Table of distance to the site's neighbours, density of states near the Fermi level and substitution energy for tungsten-doped crystals

The distance to the site's neighbours, density of states near the Fermi level and substitution energy shown here for 8 tungsten-doped crystals are calculated values. The unnamed code was used, with HSE06 as the method.

```
crystal  crystal structure                     defect  mean distance to neighbours (Å)  DOS within 0.4 eV of the Fermi level (states/eV per atom)  substitution energy (eV)
MoSi2               I4/mmm  W-doped, cell of 27 atoms                           2.6027                                                        0.1                      0.54
HfB2                P6/mmm  W-doped, cell of 24 atoms                           2.4758                                                        0.1                      2.93
ZrB2                P6/mmm  W-doped, cell of 24 atoms                           2.4894                                                        0.1                      2.95
Al5Mo               P6_322  W-doped, cell of 36 atoms                           2.7764                                                        0.2                      0.54
TaCo3           Cu3Au type  W-doped, cell of 32 atoms                           2.5039                                                        0.4                      1.29
Sc7P3               P6_3mc  W-doped, cell of 40 atoms                           2.6293                                                        0.5                      0.85
V3Co                 Pm-3n  W-doped, cell of 32 atoms                           2.6944                                                        0.6                      0.74
Ta3Au                Pm-3n  W-doped, cell of 32 atoms                           3.0057                                                        0.9                      0.57
```

When the crystals are compared by distance to the site's neighbours, those with the larger values are mostly found to have a higher density of states near the Fermi level too. This does not hold for every pair. W-doped Al5Mo has a larger distance to the site's neighbours than W-doped Sc7P3 (2.7764 Å against 2.6293 Å), but a lower density of states near the Fermi level (0.2 states/eV per atom against 0.5 states/eV per atom).

The energies listed are for neutral defects. Atoms removed or added are exchanged with the pure elements.